Density of states near the Fermi level, work function and mean nearest-neighbour distance for a set of films with (001) faces

Calculations with PW91 in VASP 6.6.1 gave the density of states near the Fermi level, work function and mean nearest-neighbour distance of 6 films with (001) faces, which are collected in this table.

| crystal | crystal structure | film | DOS within 0.2 eV of the Fermi level (states/eV per atom) | work function (eV) | mean nearest-neighbour distance (Å) |
|---|---|---|---|---|---|
| CuAuSn(001) | – | 13 Å, Sn at the surface | 0.459 | 4.6 | 2.7543 |
| Cu2Au2SnSb(001) | – | 13 Å, Sb at the surface | 0.389 | 4.7 | 2.7378 |
| W3Si4As2(001) | – | 12 Å, As at the surface | 0.722 | 5.0 | 2.6360 |
| W3Si4Ge2(001) | – | 12 Å, Ge at the surface | 0.654 | 4.5 | 2.6245 |
| WSi2(001) | – | 12 Å, Si at the surface | 0.518 | 4.5 | 2.5752 |
| NbSi2(001) | I4/mmm | 8.2 Å | 0.363 | 4.2 | 2.5504 |

The mean nearest-neighbour distance ranged from 2.5504 Å for NbSi2(001) to 2.7543 Å for CuAuSn(001). Crystals with a larger work function mostly had a larger mean nearest-neighbour distance as well. The tendency did not hold for W3Si4As2(001) and CuAuSn(001). W3Si4As2(001) had a work function of 5.0 eV and a mean nearest-neighbour distance of 2.6360 Å, while CuAuSn(001) had 4.6 eV and 2.7543 Å, so the larger work function came with the smaller mean nearest-neighbour distance.